The following data cover 13 films with (100) faces that contain boron. Their density of states near the Fermi level and work function were calculated with PBEsol, using GPAW.

| crystal | crystal structure | film | DOS within 0.2 eV of the Fermi level (states/eV per atom) | work function (eV) |
|---|---|---|---|---|
| HfVB2(100) | Pmn2_1 | 9.2 Å | 0.57 | 3.877 |
| Cr2AlB2(100) | Cmmm | 5.8 Å | 0.53 | 4.316 |
| CoReB(100) | – | 8 Å, Co at the surface | 0.85 | 5.397 |
| Ca2SiGeB2P2(100) | – | 8 Å, Si at the surface | 0.25 | 3.782 |
| Co3BP2(100) | – | 8 Å, B at the surface | 0.62 | 5.203 |
| Mn2AlB2(100) | Cmmm | 4.3 Å | 0.60 | 4.638 |
| LuNi2B2C(100) | I4/mmm | 6.9 Å | 0.50 | 4.387 |
| Ti2BC(100) | P2_1/m | 8.7 Å | 0.35 | 3.220 |
| Co2PtRe3B3(100) | – | 8 Å, Pt at the surface | 0.69 | 5.526 |
| Ta9Ga4B2(100) | – | 10 Å, B at the surface | 0.69 | 4.292 |
| MnFeB2(100) | Pmn2_1 | 8.9 Å | 0.57 | 4.848 |
| In2BAsP2(100) | I-4m2 | 7.6 Å | 0.20 | 4.591 |
| CoNiB2(100) | Pmn2_1 | 7.4 Å | 0.62 | 5.356 |

The largest work function in the table belongs to Co2PtRe3B3(100), at 5.526 eV, and the smallest to Ti2BC(100), at 3.220 eV. The densities of states near the Fermi level and work functions broadly rise together: crystals with a higher density of states near the Fermi level mostly show a larger work function. One departure from the tendency involves Ta9Ga4B2(100) and MnFeB2(100). Although Ta9Ga4B2(100) has the higher density of states near the Fermi level of the two, at 0.69 states/eV per atom against 0.57 states/eV per atom, its work function of 4.292 eV is smaller than the 4.848 eV of MnFeB2(100). Taking the 4 crystals that contain cobalt separately gives a mean work function of 5.370 eV, while the remaining crystals average 4.217 eV.